For 8 crystals that contain silicon, the densities of states near the Fermi level were calculated at the LAK level in VASP 6.6.1. The results are tabulated below. The crystal structures had been relaxed with r2SCAN beforehand. No calculation was needed for the mean atomic mass, which followed from the formula.

```json
[
  {"crystal": "HfTi2VSi4 (Pmmm)", "mean atomic mass (u)": 54.7, "DOS within 0.2 eV of the Fermi level (states/eV per atom)": 0.53},
  {"crystal": "ZrTiMo2Si4 (Pmm2)", "mean atomic mass (u)": 55.4, "DOS within 0.2 eV of the Fermi level (states/eV per atom)": 0.50},
  {"crystal": "Co3SiSn3 (Cm)", "mean atomic mass (u)": 80.1, "DOS within 0.2 eV of the Fermi level (states/eV per atom)": 0.49},
  {"crystal": "HfTi2MoSi4 (Pmm2)", "mean atomic mass (u)": 60.3, "DOS within 0.2 eV of the Fermi level (states/eV per atom)": 0.47},
  {"crystal": "HfTi3Si3Ge (Pm)", "mean atomic mass (u)": 59.9, "DOS within 0.2 eV of the Fermi level (states/eV per atom)": 0.25},
  {"crystal": "Si3Sn6C (Cm)", "mean atomic mass (u)": 80.9, "DOS within 0.2 eV of the Fermi level (states/eV per atom)": 0.13},
  {"crystal": "Si3Sn5 (P3m1)", "mean atomic mass (u)": 84.7, "DOS within 0.2 eV of the Fermi level (states/eV per atom)": 0.09},
  {"crystal": "WMoSi2Ge2 (P4mm)", "mean atomic mass (u)": 80.2, "DOS within 0.2 eV of the Fermi level (states/eV per atom)": 0.08}
]
```

The upper end of the density of states near the Fermi level range was 0.53 states/eV per atom, for HfTi2VSi4. The lower end was 0.08 states/eV per atom, for WMoSi2Ge2. In most cases, the crystals with the higher mean atomic mass showed the lower density of states near the Fermi level. Co3SiSn3 and HfTi3Si3Ge went against this trend. Co3SiSn3 had the higher mean atomic mass of the two (80.1 u against 59.9 u), yet its density of states near the Fermi level was higher: 0.49 states/eV per atom against 0.25 states/eV per atom. A pair with almost equal mean atomic mass but distinct density of states near the Fermi level was Co3SiSn3 and WMoSi2Ge2: 80.1 u and 80.2 u, against 0.49 states/eV per atom and 0.08 states/eV per atom.